Entries: 18 films that contain tin. For each, mean nearest-neighbour distance and surface energy as calculated with MACE-MPA-0 (MACE 0.3.16).

| crystal | crystal structure | film | mean nearest-neighbour distance (Å) | surface energy (J/m²) |
|---|---|---|---|---|
| CeSn3(111) | Cu3Au type | 5.4 Å | 3.151 | 0.657 |
| LiInSn(110) | half-Heusler | 11.8 Å | 2.927 | 0.425 |
| SnPb2Te2Se(11-20) | P-3m1 | 4.4 Å | 2.924 | 0.145 |
| SnPb4Te3S2(11-20) | R-3m | 4.4 Å | 2.877 | 0.112 |
| CdSnSb2(11-20) | R3m | 9.4 Å | 2.828 | 0.296 |
| CuAuSn8(010) | C222 | 5.8 Å | 2.786 | 0.305 |
| Cs2SnCl6(111) | Fm-3m | 6.2 Å | 2.739 | 0.080 |
| CuSn4(110) | Ccce | 5.6 Å | 2.683 | 0.322 |
| Cu3AuSn4(10-10) | P-3m1 | 11.0 Å | 2.634 | 0.582 |
| Si2Sn(110) | I4/mmm | 9.4 Å | 2.634 | 0.481 |
| CoSn(10-10) | P6/mmm | 12.1 Å | 2.540 | 1.241 |
| ZnSnTeC(11-20) | R3m | 3.8 Å | 2.163 | 0.328 |
| CaSnO3(0001) | R-3 | 5.1 Å | 2.118 | 0.845 |
| Sr2TiSnO6(100) | I4/m | 5.7 Å | 2.023 | 0.879 |
| HfSnO4(010) | P2_1/m | 6.9 Å | 2.000 | 0.962 |
| Si3GeSn2C4(11-20) | R3m | 6.8 Å | 1.993 | 1.000 |
| IrSnO4(110) | I4_1md | 4.6 Å | 1.974 | 1.195 |
| TiSnO4(100) | Pmn2_1 | 6.2 Å | 1.897 | 1.185 |

Range of surface energy: from 0.080 J/m² for Cs2SnCl6(111) to 1.241 J/m² for CoSn(10-10). In most rows a larger mean nearest-neighbour distance goes with a lower surface energy. CeSn3(111) vs Cs2SnCl6(111): the mean nearest-neighbour distance of CeSn3(111) is larger (3.151 Å vs 2.739 Å), its surface energy higher (0.657 J/m² vs 0.080 J/m²). Contrary to the trend. The 5 crystals that contain oxygen average 1.013 J/m² in surface energy. The others average 0.460 J/m².